For each of 6 crystals of the CdI2 type that contain sulfur, the lattice parameter c and volume per atom were calculated with HSE06+D3 in VASP 6.6.1 and entered in the table below.

```
crystal  c (Å)  volume per atom (Å³)
SnS2      6.08                 23.36
HfS2      6.02                 22.73
ZrS2      6.00                 23.19
SiS2      5.97                 18.29
TiS2      5.81                 19.25
PtS2      5.17                 18.46
```

The largest lattice parameter c belongs to SnS2 (6.08 Å) and the smallest to PtS2 (5.17 Å). Sorting the table by lattice parameter c shows the volume per atom increasing for the most part. An exception is HfS2: its lattice parameter c is larger than that of ZrS2 (6.02 Å against 6.00 Å), yet its volume per atom is smaller (22.73 Å³ against 23.19 Å³). Replacing one element by the next member down its group raises the lattice parameter c each time (TiS2 5.81 Å, ZrS2 6.00 Å, HfS2 6.02 Å). The lattice parameter c hardly separates ZrS2 (6.00 Å) from SiS2 (5.97 Å), yet the volume per atom does, at 23.19 Å³ and 18.29 Å³.